Below you will find 7 crystals that contain oxygen, together with their net spin moments per atom. These numbers were calculated using VASP and AM05+U. Before these calculations, the crystal structures were relaxed with a different method, r2SCAN. Unlike the other columns, the mean atomic mass is simply worked out from the formula of each crystal.

| crystal | mean atomic mass (u) | net moment per atom (μB) |
|---|---|---|
| CaMnC2O6 (R-3) | 21.5 | 0.5 |
| VFeO4 (Cmcm) | 28.5 | 0.8 |
| MgNiO2 (P-6m2) | 28.7 | 0.5 |
| Ti3WO8 (C2/m) | 38.0 | 0.1 |
| V3WO8 (C2/m) | 38.7 | 0.4 |
| La3Al2FeO9 (Cmmm) | 44.7 | 0.3 |
| Cd3Cu4O7 (Imm2) | 50.2 | 0.2 |

As a rule, crystals with a higher mean atomic mass have a smaller net spin moment per atom, though there are exceptions. Not every pair follows this. The net spin moment per atom of La3Al2FeO9 (0.3 μB) is larger than that of Ti3WO8 (0.1 μB), even though La3Al2FeO9 has a higher mean atomic mass, 44.7 u against 38.0 u. The mean atomic mass of VFeO4 is 28.5 u, very close to the 28.7 u of MgNiO2. Their net spin moment per atom, on the other hand, is quite different, at 0.8 μB and 0.5 μB.